The following table holds the elastic constant C13 and lattice parameter a of 9 crystals with the wurtzite structure. The values come from calculations in UPET 0.3.1 with PET-OMAD-S.

| crystal | C13 (GPa) | a (Å) |
|---|---|---|
| MgS | 44.5 | 4.0284 |
| InN | 86.6 | 3.5403 |
| ZnO | 106.6 | 3.2330 |
| ZnS | 42.4 | 3.7820 |
| GaN | 86.6 | 3.1831 |
| MgSe | 35.4 | 4.2207 |
| MgO | 97.0 | 3.3016 |
| InAs | 29.9 | 4.2988 |
| MgTe | 25.1 | 4.5584 |

The elastic constant C13 is highest for ZnO, at 106.6 GPa, and lowest for MgTe, at 25.1 GPa. As a tendency, the crystals with the larger lattice parameters a have the lower elastic constants C13. Compared with GaN, MgO has a larger lattice parameter a (3.3016 Å against 3.1831 Å) but an elastic constant C13 that is higher (97.0 GPa against 86.6 GPa). This pair runs against the tendency.